# Computed formation energy and minimum optical phonon frequency for crystals that contain lanthanum

The table lists the formation energy and minimum optical phonon frequency of 17 crystals that contain lanthanum. All values were calculated with MACE-MPA-0 in MACE.

| crystal | structure | formation energy (eV/atom) | min. optical phonon at Γ (cm⁻¹) |
|---|---|---|---|
| LaLuTa2O8 | P2 | -3.4261 | 16.62 |
| La2YAl3O9 | Cmmm | -3.4178 | -79.45 |
| La2ScInO6 | Fm-3m | -2.9241 | -283.20 |
| La2TiPbO6 | I4/m | -2.8314 | -205.57 |
| LaAsO3 | P2_1/m | -2.6005 | 27.55 |
| LaSbO3 | P2_1/m | -2.5517 | -81.21 |
| LaLuS3 | C2/m | -2.0175 | -64.82 |
| La8Se3S3N4 | Pm | -1.9275 | 36.16 |
| LaSc2N3 | P-3m1 | -1.6359 | 95.28 |
| La2TiCuS6 | Fm-3m | -1.2582 | -155.26 |
| La2AlRuSe6 | P4/mmm | -0.8997 | -122.88 |
| LaCu3S3 | R-3 | -0.8888 | 66.67 |
| La2ZnNiSb4 | P-4m2 | -0.7447 | -38.95 |
| LaGaInPd | Cmmm | -0.7199 | 51.51 |
| LaRu2Ge2 | I4/mmm | -0.6960 | 71.22 |
| LaCu2PS2 | I4/mmm | -0.4857 | -26.38 |
| KLaMgH6 | P3m1 | -0.4088 | -238.43 |

Sort the crystals by minimum optical phonon frequency. The formation energy then follows no clear trend. The highest formation energy in the table belongs to KLaMgH6, at -0.4088 eV/atom. The lowest belongs to LaLuTa2O8, at -3.4261 eV/atom. Take the 6 crystals that contain oxygen. Their formation energies average -2.9586 eV/atom. The remaining crystals average -1.0621 eV/atom. Check the phonon table for negative frequencies. Each one stands for an imaginary frequency. Their presence means that this form of the structure is not stable.